Calculated work function and density of states near the Fermi level of films with (100) faces that contain oxygen

The table below lists the work function and density of states near the Fermi level of 15 films with (100) faces that contain oxygen, calculated with PBE in VASP.

| crystal | crystal structure | film | work function (eV) | DOS within 0.2 eV of the Fermi level (states/eV per atom) |
|---|---|---|---|---|
| IrO2(100) | rutile | 11.4 Å | 6.2 | 0.838 |
| TiVO4(100) | Cmmm | 9.8 Å | 6.0 | 0.332 |
| WO2(100) | rutile | 12.5 Å | 5.9 | 0.300 |
| RuWO4(100) | – | 10 Å, O at the surface | 5.6 | 0.640 |
| VO2(100) | rutile | 4.6 Å | 5.5 | 0.412 |
| Ti3Nb3S2O10(100) | – | 10 Å, S at the surface | 5.3 | 0.454 |
| CoCu2O3(100) | – | 8 Å, Co at the surface | 5.2 | 0.740 |
| Mg3Zn2Cu3O8(100) | – | 8 Å, Cu at the surface | 5.2 | 0.374 |
| MgCu2O3(100) | Pmmn | 4.1 Å | 5.0 | 0.433 |
| TaWO4(100) | P-42_1m | 9.9 Å | 4.9 | 0.242 |
| W2SO3(100) | – | 10 Å, S at the surface | 4.7 | 0.342 |
| TiWO4(100) | I-4m2 | 3.9 Å | 4.1 | 0.509 |
| W2SeO3(100) | – | 10 Å, Se at the surface | 4.1 | 0.447 |
| Sr2TiNbO6(100) | I4/m | 8.5 Å | 3.0 | 0.334 |
| Sr2CuO3(100) | Immm | 3.6 Å | 1.5 | 0.469 |

Of all entries, IrO2(100) has the largest work function at 6.2 eV, while Sr2CuO3(100) has the smallest at 1.5 eV. No clear relation between work function and density of states near the Fermi level shows up in this table. Ti3Nb3S2O10(100) and CoCu2O3(100) have nearly the same work function (5.3 eV and 5.2 eV) but clearly different densities of states near the Fermi level (0.454 states/eV per atom and 0.740 states/eV per atom).